Calculated maximum atomic spin moment, distance to the site's neighbours and maximum gap near the Fermi level for copper-doped crystals

For 11 copper-doped crystals, maximum atomic spin moment, distance to the site's neighbours and maximum gap near the Fermi level were calculated with r2SCAN using VASP 6.6.1. The results are listed below.

| crystal | crystal structure | defect | max. spin moment of an atom (μB) | mean distance to neighbours (Å) | max. gap near the Fermi level (eV) |
|---|---|---|---|---|---|
| HfO2 | Pca2_1 | Cu-doped, cell of 24 atoms | 0.392 | 2.15 | 4.0 |
| CaMgF4 | I4_1md | Cu-doped, cell of 24 atoms | 0.794 | 2.08 | 3.7 |
| Ca2Br3Cl | Pm | Cu-doped, cell of 24 atoms | 0.527 | 2.62 | 3.7 |
| MgO | rock salt | Cu-doped, cell of 54 atoms | 0.640 | 2.13 | 3.7 |
| Sr2MgSO6 | Fm-3m | Cu-doped, cell of 40 atoms | 0.575 | 2.09 | 2.5 |
| CdS | wurtzite | Cu-doped, cell of 36 atoms | 0.360 | 2.32 | 1.3 |
| MgZnCdO3 | P2_1/m | Cu-doped, cell of 24 atoms | 0.615 | 2.22 | 1.0 |
| Cd2SnO4 | Pbam | Cu-doped, cell of 28 atoms | 0.632 | 2.24 | 0.8 |
| CdSe | zinc blende | Cu-doped, cell of 32 atoms | 0.279 | 2.43 | 0.8 |
| ZnO | wurtzite | Cu-doped, cell of 36 atoms | 0.617 | 1.99 | 0.5 |
| Zn3CdO4 | Pm | Cu-doped, cell of 32 atoms | 0.663 | 2.00 | 0.4 |

- Distance to the site's neighbours generally runs against maximum atomic spin moment: crystals whose maximum atomic spin moment is larger mostly have a smaller distance to the site's neighbours.
- Compare Cu-doped Cd2SnO4 and Cu-doped Sr2MgSO6: Cu-doped Cd2SnO4 has the larger maximum atomic spin moment (0.632 μB, 0.575 μB), yet its distance to the site's neighbours of 2.24 Å is larger than that of Cu-doped Sr2MgSO6, 2.09 Å.
- Another exception: Cu-doped CaMgF4 has a larger maximum atomic spin moment than Cu-doped ZnO (0.794 μB versus 0.617 μB), while its distance to the site's neighbours is larger (2.08 Å versus 1.99 Å).
- The largest distance to the site's neighbours in the table belongs to Cu-doped Ca2Br3Cl at 2.62 Å, the smallest to Cu-doped ZnO at 1.99 Å.